This table gathers calculated bulk modulus, density, minimum optical phonon frequency and shear modulus for 18 crystals of three elements. The calculations were done in UPET with PET-MAD-S 1.6+D3(BJ).

```
crystal	structure	bulk modulus (GPa)	density (g/cm³)	min. optical phonon at Γ (cm⁻¹)	shear modulus (GPa)
NbIrS	Pmn2_1	157.09	9.82	103.8	63.6
MgZnCl4	P-4m2	19.28	2.61	48.4	8.8
Mo3Se2S4	Cm	45.61	5.64	110.5	34.2
LiBiF4	R-3m	52.01	6.02	-199.9	19.6
Ru4Ge3Pb	R3	148.05	11.24	91.6	66.5
Mg3Cd5Te8	Amm2	38.91	5.07	28.5	11.8
YScN2	C2/m	163.63	5.21	156.0	138.2
TaRuBi	half-Heusler	190.01	13.58	147.3	56.6
Cd2TeS	P3m1	49.00	5.42	34.8	14.4
Bi5SbTe6	P3m1	30.52	7.79	16.1	15.9
Hf3Si3N8	R-3m	241.64	8.20	122.8	87.1
AlGa4As5	R3m	66.75	5.03	44.1	41.0
TaRuAs	half-Heusler	199.80	11.50	187.9	71.2
HfSiC2	P3m1	174.43	7.38	46.2	70.5
Al3Sb2As	P3m1	56.59	4.12	47.0	30.7
ZrHfBr8	P2	12.51	4.70	34.5	7.9
ZnCd2Cl6	P-3m1	24.55	3.96	20.3	11.4
Si4SnC5	R3m	198.57	4.25	102.6	149.7
```

The shear modulus and the bulk modulus mostly rise together here. Mo3Se2S4 and LiBiF4 go against this. Although Mo3Se2S4 has the higher shear modulus of the two, 34.2 GPa against 19.6 GPa, its bulk modulus is lower, 45.61 GPa against 52.01 GPa. A similar exception appears for Ru4Ge3Pb and TaRuBi. Here the shear modulus of Ru4Ge3Pb is higher, 66.5 GPa against 56.6 GPa for TaRuBi, but the bulk modulus of Ru4Ge3Pb is lower: 148.05 GPa compared with 190.01 GPa. Of the crystals in the table, Hf3Si3N8 has the highest bulk modulus, at 241.64 GPa, and ZrHfBr8 has the lowest bulk modulus, at 12.51 GPa. When a phonon frequency in this table has a minus sign, it is an imaginary frequency. That is a sign that the structure, as given, is not stable.